Table: volume per atom and formation energy for crystals of space group Cm that contain lead

This table lists the volume per atom and formation energy of 12 crystals of space group Cm that contain lead. All values were calculated with PBE in VASP.

| crystal | volume per atom (Å³) | formation energy (eV/atom) |
|---|---|---|
| Sr2Pb2Bi3Cl3 | 34.98 | -1.07 |
| MgZnPb2Te4 | 34.85 | -0.48 |
| Si10GePb | 22.08 | 0.12 |
| MgSn2Pb2Te2Se3 | 29.80 | -0.53 |
| SnPb4Te2Se3 | 31.67 | -0.47 |
| Cd5PbS6 | 27.61 | -0.57 |
| Cd3Pb3Te3Se2S | 28.73 | -0.41 |
| GePbSb2TeSe4 | 30.49 | -0.24 |
| Si3Ge5SnPb | 25.34 | 0.12 |
| Sr2Pb2BiAs2Cl3 | 31.00 | -1.07 |
| Si2Ge4SnPb | 26.26 | 0.13 |
| MnAl12Pb16 | 26.15 | 0.19 |

A rough rule holds in this set. A higher formation energy tends to come with a smaller volume per atom. Treat it as a tendency only. Here is a case that breaks the rule. SnPb4Te2Se3 has a formation energy of -0.47 eV/atom, Cd5PbS6 one of -0.57 eV/atom. So the formation energy is higher for SnPb4Te2Se3. Its volume per atom is 31.67 Å³, though, and that is larger than 27.61 Å³ for Cd5PbS6. A further case is MgZnPb2Te4 versus Sr2Pb2BiAs2Cl3. MgZnPb2Te4 has the higher formation energy, -0.48 eV/atom compared with -1.07 eV/atom. Even so, its volume per atom is larger. It comes to 34.85 Å³, while Sr2Pb2BiAs2Cl3 has 31.00 Å³. In this set, Sr2Pb2Bi3Cl3 has the largest volume per atom: 34.98 Å³. Si10GePb lies at the other end, with 22.08 Å³.